## Density and volume per atom of crystals of space group P6_3/mmc

Below are density and volume per atom of 8 crystals of space group P6_3/mmc. We calculated them with VASP at the PBE level. The mean atomic mass is not a calculated result. It follows from the formula.

```
crystal,density (g/cm³),mean atomic mass (u),volume per atom (Å³)
MgB2,2.447,15.31,10.39
CsB3,3.965,41.34,17.31
CuF,5.388,41.27,12.72
Zr2AlN3,6.208,41.91,11.21
CuSb3,6.823,107.21,26.09
Na2Os,6.988,78.74,18.71
Mn3Sn,7.815,70.88,15.06
BaTa3,10.444,170.04,27.04
```

In this table, volume per atom and mean atomic mass tend to rise together. CsB3 breaks the pattern when set beside Zr2AlN3. Its volume per atom is larger (17.31 Å³ against 11.21 Å³). Its mean atomic mass, however, is lower (41.34 u against 41.91 u). The largest volume per atom in the table belongs to BaTa3, at 27.04 Å³. The smallest belongs to MgB2, at 10.39 Å³. PBE usually gives volumes slightly larger than measured. Densities therefore come out slightly too low.